## The calculated band gap and mean nearest-neighbour distance of a set of crystals of space group Pm-3m that contain sulfur

The table brings together 13 crystals of space group Pm-3m that contain sulfur and their band gap and mean nearest-neighbour distance, every figure the result of a calculation with PBE, run in GPAW 26.7.0.

| crystal | band gap (eV) | mean nearest-neighbour distance (Å) |
|---|---|---|
| Sr3CaS4 | 2.5 | 2.993 |
| SrCa3S4 | 2.4 | 2.908 |
| CaMg3S4 | 2.4 | 2.688 |
| Ba4Se3S | 2.0 | 3.311 |
| Ca3MgS4 | 1.9 | 2.810 |
| Mg3CdS4 | 0.5 | 2.654 |
| Pb4SeS3 | 0.4 | 3.030 |
| S | 0.0 | 2.578 |
| Ge4TeS3 | 0.0 | 2.804 |
| Sn4Se3S | 0.0 | 3.001 |
| Cd4Se3S | 0.0 | 2.836 |
| Te5S3 | 0.0 | 2.986 |
| Sn4SeS3 | 0.0 | 2.945 |

Plotting the band gap against the mean nearest-neighbour distance for these crystals would give a scatter with no clear trend. The mean nearest-neighbour distance of Ca3MgS4 (2.810 Å) is close to that of Ge4TeS3 (2.804 Å), but the band gap is not: 1.9 eV for Ca3MgS4, 0.0 eV for Ge4TeS3.

Band gaps calculated with PBE are usually smaller than measured ones.